For 11 crystals that contain magnesium, the table gives the effective electron mass and minimum direct gap as calculated with PBEsol in CP2K. Before these calculations, the structures had been relaxed with another method, r2SCAN. The mean atomic mass follows from the chemical formula alone and did not need any calculation.

```
crystal            mean atomic mass (u)  electron mass (mₑ)  minimum direct gap (eV)
LaMgInO4 (I4mm)                      49                 0.3                     1.57
BaMgTe2O7 (Ama2)                     48                 1.1                     2.09
MgSn2TeO6 (Fm-3m)                    49                 0.5                     2.12
MgCdMo2O8 (P2)                       38                 1.6                     2.41
MgPb2TeO6 (Fm-3m)                    66                 0.5                     2.49
LaYMgO4 (I4mm)                       45                 0.5                     2.75
MgZrN2 (P3m1)                        36                 0.8                     2.92
LaMgScO4 (Aem2)                      39                 1.0                     3.45
SrMgO2 (Cmcm)                        36                 0.3                     3.46
LaYMgO4 (Aem2)                       45                 0.9                     3.81
MgHf2ZnO6 (R3)                       54                 0.4                     4.52
```

At the top of the range of minimum direct gap is MgHf2ZnO6 with 4.52 eV. At the bottom is LaMgInO4 with 1.57 eV. Comparing the mean atomic mass with the minimum direct gap does not reveal any clear pattern here. Splitting the table, the 3 crystals that contain tellurium give a mean minimum direct gap of 2.23 eV and the remaining ones 3.11 eV. Keep in mind that some of these crystals exist only on paper. Whether each of them can be made is not something these calculations tell us.